# Results for crystals of two elements: elastic constant C11 and elastic constant C12

We consider 12 crystals of two elements. Their elastic constant C11 and elastic constant C12 were computed in VASP at the r2SCAN level and are listed below.

| crystal | structure | C11 (GPa) | C12 (GPa) |
|---|---|---|---|
| HfB | rock salt | 409 | 64.28 |
| La3In | Cu3Au type | 59 | 30.50 |
| Sn5C3 | P-43m | 134 | 68.37 |
| HfAl | P4/mmm | 200 | 80.92 |
| MnNi3 | Cu3Au type | 262 | 152.51 |
| SiGe | rock salt | 184 | 43.58 |
| MoC | rock salt | 680 | 183.25 |
| CdTe | rock salt | 92 | 35.19 |
| CuCl | zinc blende | 64 | 53.80 |
| Li3Bi | Fm-3m | 42 | 23.53 |
| CoSn | P6/mmm | 253 | 110.46 |
| CdO | P4_2/mnm | 89 | 82.50 |

On the whole, the elastic constant C11 is higher where the elastic constant C12 is higher. This is a tendency, not a law. CdO is an exception. Its elastic constant C12 is higher than that of HfB (82.50 GPa against 64.28 GPa). Yet its elastic constant C11, 89 GPa, is lower than that of HfB, 409 GPa. CuCl and CdTe also run against the tendency. With 53.80 GPa, the elastic constant C12 of CuCl is higher than the 35.19 GPa of CdTe. The elastic constant C11 of CuCl, at 64 GPa, is lower than that of CdTe, at 92 GPa. The elastic constant C12 spans a range from 23.53 GPa for Li3Bi to 183.25 GPa for MoC.